Values of elastic constant C12 and elastic constant C33 for 17 crystals that contain aluminium. They were calculated in MACE with MACE-MPA-0. Mean atomic mass does not depend on the calculations. The formula fixes it.

```
crystal,structure,C12 (GPa),C33 (GPa),mean atomic mass (u)
VAlO3,R32,181.71,297.48,25
AlInBN3,P3m1,6997.57,387.27,32
Al2Ga2AsN3,R3m,80.58,246.48,39
Zn4AlInO7,P6_3/mmc,114.81,244.16,40
Ti4AlCdC2,P-6m2,94.35,205.69,44
TiNbAlC,P-6m2,115.04,258.23,45
TaMn4Al8,I4/mmm,42.44,191.66,47
AlGaB2As4,P-42m,57.07,148.52,52
Mn3Zn2Al,P4/mmm,51.36,148.83,54
Al2Ga3As4N,R3m,70.02,144.74,58
AlGaHg2O4,P-3m1,102.72,271.01,70
HfAlN,P31m,125.01,301.56,73
ZrTaAlC,P-6m2,96.57,247.06,78
Al3In2Sb4As,R3m,32.45,88.24,87
TiAlAgTe4,I-4,10.07,35.30,99
AlGa2In3Sb6,P3m1,29.78,85.43,103
AlInBi2,R3m,26.18,55.75,140
```

AlInBN3 has the highest elastic constant C33 in the table, 387.27 GPa. TiAlAgTe4 has the lowest elastic constant C33, 35.30 GPa. Elastic constant C12 and elastic constant C33 tend to rise together. Where the elastic constant C12 is higher, the elastic constant C33 is mostly higher. Al2Ga3As4N goes against this: its elastic constant C12 is higher than that of TaMn4Al8 (70.02 GPa against 42.44 GPa), yet its elastic constant C33 is lower (144.74 GPa against 191.66 GPa). Zn4AlInO7 and ZrTaAlC do not follow the trend either. The elastic constant C12 of Zn4AlInO7 (114.81 GPa) is higher than that of ZrTaAlC (96.57 GPa), but the elastic constant C33 of Zn4AlInO7 (244.16 GPa) is lower than the elastic constant C33 of ZrTaAlC (247.06 GPa). Split the table by whether the crystals contain nitrogen. The 4 that do have a mean elastic constant C33 of 270.01 GPa. The others average 175.18 GPa.